Calculated formation energy and band gap for crystals that contain yttrium

Below are the formation energy and band gap of 10 crystals that contain yttrium. We calculated them with PBEsol, using VASP. Bear in mind that the mean atomic mass is not a computed value. The formula fixes it. PBEsol usually gives band gaps that are smaller than those measured.

```
crystal,structure,mean atomic mass (u),formation energy (eV/atom),band gap (eV)
LaYSc2O6,R32,41,-3.59,3.91
Y3ScAl4In4N12,P3m1,44,-0.91,1.51
YGa2InN4,I-4,50,-0.65,1.31
Y6AlGaN8,P3m1,46,-1.45,1.10
YScAl2N4,R3m,30,-1.51,0.22
LaYCF,R-3m,65,-1.56,0.00
Y2PBr2Cl,P4/mmm,67,-1.66,0.00
Y2C3,I-43d,43,-0.34,0.00
Y2AgO4,I4/mmm,50,-2.58,0.00
Y3In2Ag,P-3m1,101,-0.48,0.00
```

These crystals show no clear relation between band gap and formation energy. The mean formation energy is -0.68 eV/atom for the 3 crystals that contain indium, and -1.81 eV/atom for the rest.